Computed effective electron mass and band gap for a set of crystals that contain gallium

The table below lists the effective electron mass and band gap of 12 crystals that contain gallium. All values were calculated with AM05 in VASP 6.6.1. The crystal structures used here had been relaxed beforehand with a different method, PBEsol.

```
crystal              electron mass (mₑ)  band gap (eV)
AlGa4As3P2 (I-4m2)                0.082          1.259
AlGa2In3P6 (C2)                   0.113          1.255
Al2GaIn2N5 (Imm2)                 0.164          1.055
ScAlGa4In2Se12 (P1)               0.180          0.639
Y3Ga2InN6 (P3m1)                  0.203          1.030
Al2GaN3 (P6_3mc)                  0.265          3.240
Al4GaIn3O12 (R3)                  0.302          2.738
LiGaS2 (Pmn2_1)                   0.321          1.522
AlGa2BN4 (Cm)                     0.330          2.851
YGaO3 (R32)                       0.372          3.245
Al2GaBN4 (P3m1)                   0.387          3.305
ScAl2GaN4 (P3m1)                  0.921          2.880
```

The smallest band gap in this set, 0.639 eV, belongs to ScAlGa4In2Se12, and the largest band gap, 3.305 eV, belongs to Al2GaBN4. A larger effective electron mass mostly goes with a larger band gap in this table, but not in every case. An exception to this tendency is formed by ScAlGa4In2Se12 and AlGa4As3P2. The effective electron mass of ScAlGa4In2Se12 is larger (0.180 mₑ against 0.082 mₑ), yet its band gap (0.639 eV) is smaller than that of AlGa4As3P2 (1.259 eV). A mean band gap of 1.343 eV is found for the 5 crystals that contain indium, and one of 2.615 eV for all the others. With AM05, band gaps usually come out smaller than those found by measurement.